The shear modulus, volume per atom and lattice parameter c of crystals of space group C2/m that contain tin

None of the values in this table are measured. The shear modulus, volume per atom and lattice parameter c of these 6 crystals of space group C2/m that contain tin come from LDA calculations carried out in the unnamed code.

```
crystal      shear modulus (GPa)  volume per atom (Å³)  c (Å)
GeSn3Se2S6                    28                 22.28   7.10
HfSnPb2O6                     77                 13.23   5.77
Cu3Au4PdSn4                   35                 17.42   5.72
Ca2HfSnO6                     90                 12.25   5.56
HfCd2SnO6                     60                 12.02   5.42
SiGe2SnO8                    140                  9.37   4.44
```

The shear modulus runs from 28 GPa for GeSn3Se2S6 up to 140 GPa for SiGe2SnO8. Compare volume per atom and shear modulus and you find that the larger the volume per atom, the lower the shear modulus, in most but not all cases. A counterexample is HfSnPb2O6, which has a larger volume per atom than HfCd2SnO6 (13.23 Å³ against 12.02 Å³) and still a shear modulus that is higher (77 GPa against 60 GPa).